Below are extinction coefficient at 589 nm, mean nearest-neighbour distance and formation energy for 9 crystals that contain niobium. All numbers come from our own r2SCAN calculations in VASP 6.6.1.

```
crystal             extinction coefficient at 589 nm  mean nearest-neighbour distance (Å)  formation energy (eV/atom)
KNbO3 (R3m)                                     0.00                               2.0667                      -2.828
NaNbO3 (P4mm)                                   0.00                               2.0293                      -2.777
NbTlF8 (Amm2)                                   0.00                               1.9918                      -2.764
Ba2NbSnO6 (Fm-3m)                               0.04                               2.2143                      -2.760
Nb2MoO8 (Cmm2)                                  0.00                               1.8425                      -2.623
NbSnPb2O6 (P4/mmm)                              0.23                               2.1930                      -1.881
Ti3NbAl12 (Im-3m)                               2.53                               2.7862                      -0.391
NbPt (CsCl type)                                3.24                               2.8001                      -0.311
Nb2Ni5Pd5 (Pmmm)                                4.23                               2.6235                      -0.204
```

The 5 crystals that contain oxygen have a mean extinction coefficient at 589 nm of 0.05. The others average 2.50. The table shows the formation energy mostly following the extinction coefficient at 589 nm: higher extinction coefficient at 589 nm, higher formation energy. Ba2NbSnO6 and Nb2MoO8 do not fit the tendency. With the higher extinction coefficient at 589 nm (0.04 against 0.00), Ba2NbSnO6 still has the lower formation energy (-2.760 eV/atom against -2.623 eV/atom).